Computed ionisation energy, electron affinity and minimum direct gap of selected films that contain aluminium

The table below lists the ionisation energy, electron affinity and minimum direct gap of 6 films that contain aluminium, all calculated with PBEsol in GPAW 26.7.0. Before these calculations, the structures were relaxed using a different method, r2SCAN.

```
crystal	crystal structure	film	ionisation energy (eV)	electron affinity (eV)	minimum direct gap (eV)
Al2GaSb3(010)	Imm2	19.6 Å	4.597	3.94	1.03
AlN(001)	rock salt	14.2 Å	4.879	1.15	3.77
AlSiP3(001)	Pnma	12.1 Å	5.019	4.59	0.66
AlGa3As3P(010)	Cm	4.0 Å	5.378	3.58	2.02
Al3Ga2P5(010)	Cm	5.8 Å	5.478	5.06	0.59
Al2GaAsP2(010)	Imm2	3.9 Å	5.571	3.49	2.13
```

Ranking by minimum direct gap gives the same sequence of crystals as ranking by electron affinity, only reversed. The electron affinity ranges from 1.15 eV for AlN(001) up to 5.06 eV for Al3Ga2P5(010).